The table lists the maximum atomic spin moment, density of states near the Fermi level and change in volume per atom of 6 point defects in crystals that contain platinum, calculated with PBEsol in the unnamed code.

```
crystal,crystal structure,defect,max. spin moment of an atom (μB),DOS within 0.4 eV of the Fermi level (states/eV per atom),change in volume (%)
Co2NiPt,Pmmm,25% Zn,1.70,1.2,-1.52
Ni7Pt,C2/m,3.57% Pd,0.75,1.5,1.27
FeNiPt2,P4/mmm,"Au-doped, cell of 32 atoms",3.20,1.0,1.69
FePt3,P4/mmm,"Ni-doped, cell of 32 atoms",3.30,0.9,-1.00
Fe5Co2Ni2Pt,P4mm,20% Au,2.77,0.9,5.10
CoNiPtRu,P4mm,12.5% Cu,1.05,1.3,0.27
```

Average density of states near the Fermi level of the 3 crystals that contain iron: 0.9 states/eV per atom. Of the others: 1.3 states/eV per atom. In most cases, the crystal with the larger maximum atomic spin moment has the lower density of states near the Fermi level. An exception: the maximum atomic spin moment of Au-doped FeNiPt2 is larger than that of Fe5Co2Ni2Pt with 20% Au (3.20 μB against 2.77 μB), but its density of states near the Fermi level is higher (1.0 states/eV per atom against 0.9 states/eV per atom).